How crystals that contain niobium differ in shear modulus, Poisson's ratio and density

None of the values below were measured. The shear modulus, Poisson's ratio and density of these 8 crystals that contain niobium were calculated with CHGNet 0.3.0 in the chgnet package.

| crystal | structure | shear modulus (GPa) | Poisson's ratio | density (g/cm³) |
|---|---|---|---|---|
| NbW2 | Fmmm | 47 | 0.4214 | 15.185 |
| Hf2TiNbO8 | P2 | 24 | 0.4204 | 6.430 |
| NbAs | I4_1md | 30 | 0.4124 | 7.799 |
| NbCo3 | Cu3Au type | 61 | 0.3677 | 9.192 |
| TaNbV2O8 | P-1 | 52 | 0.3650 | 6.025 |
| Ba2NbBiO6 | P4/mmm | 36 | 0.3583 | 6.787 |
| Ti2NbVO8 | C2/m | 62 | 0.3498 | 4.560 |
| SrNbO3 | cubic perovskite | 54 | 0.3486 | 5.556 |

NbW2 tops the list for density with 15.185 g/cm³, while Ti2NbVO8 comes last with 4.560 g/cm³. By and large, the higher the Poisson's ratio, the higher the density. The tendency has exceptions, among them Hf2TiNbO8 and NbCo3. Although the Poisson's ratio of Hf2TiNbO8 is higher, at 0.4204 against 0.3677, its density is lower: 6.430 g/cm³ against 9.192 g/cm³. With a Poisson's ratio of 0.4214 against 0.4204, NbW2 and Hf2TiNbO8 are close in that respect. Their densities are not, at 15.185 g/cm³ and 6.430 g/cm³. Split the table in two. The 5 crystals that contain oxygen average 5.872 g/cm³ in density, the remainder 10.725 g/cm³.